We ran LDA calculations in GPAW for 14 crystals that contain lithium. The table shows the resulting band gap and formation energy.

| crystal | structure | band gap (eV) | formation energy (eV/atom) |
|---|---|---|---|
| LiC12 | P6/mmm | 0.00 | −0.024 |
| LiCu2Sn | P6_3/mmc | 0.00 | −0.229 |
| Li2AgBi | Pm-3m | 0.00 | −0.297 |
| LiAlPbAs2 | Pmmm | 0.00 | −0.028 |
| Li3HF2 | C2/c | 6.10 | −2.245 |
| LiCdNi4Au2 | Pmmm | 0.00 | 0.102 |
| LiZn | Fd-3m | 0.00 | −0.217 |
| Li2PtH4 | I4/mmm | 1.51 | −0.524 |
| Li2SbPO6 | R-3 | 2.71 | −2.099 |
| Na2LiY3S6 | C2/m | 1.95 | −2.004 |
| LiBeAs | P4/nmm | 0.93 | −0.510 |
| Li2GeO3 | Cmc2_1 | 3.69 | −2.199 |
| Li2AgAu5 | C222 | 0.00 | −0.349 |
| Li3Sb | Cu3Au type | 0.00 | −0.492 |

The formation energy and the band gap tend to move in opposite directions.